Computed Poisson's ratio, longitudinal speed of sound and elastic constant C44 for crystals of two elements

Below are 10 crystals of two elements with their Poisson's ratio, longitudinal speed of sound and elastic constant C44. We computed them with PBEsol, using VASP.

| crystal | structure | Poisson's ratio | longitudinal speed of sound (km/s) | C44 (GPa) |
|---|---|---|---|---|
| WP | WC type | 0.2543 | 6.09 | 190.7 |
| Si11Sn | P3m1 | 0.2574 | 7.38 | 42.6 |
| Be2Ge | antifluorite | 0.2675 | 6.52 | 73.5 |
| TaTe4 | P4/mcc | 0.2721 | 2.89 | 10.6 |
| Zr3Ga | Cu3Au type | 0.2790 | 5.07 | 76.6 |
| Gd2O3 | P-4m2 | 0.3197 | 4.79 | 28.1 |
| ZrSb | rock salt | 0.3212 | 4.60 | 16.5 |
| LiMg | WC type | 0.3394 | 5.53 | 9.7 |
| NaHg3 | Cu3Au type | 0.3659 | 1.94 | 11.1 |
| LiAu3 | Cu3Au type | 0.3755 | 3.36 | 47.0 |

The Poisson's ratio and the longitudinal speed of sound mostly run against each other: a higher Poisson's ratio usually means a lower longitudinal speed of sound. Compare LiMg and TaTe4. LiMg has a higher Poisson's ratio (0.3394, against 0.2721 for TaTe4), but a higher longitudinal speed of sound (5.53 km/s, against 2.89 km/s). With 0.2675 and 0.2721, Be2Ge and TaTe4 are nearly equal in Poisson's ratio. Their longitudinal speed of sound is not: 6.52 km/s versus 2.89 km/s.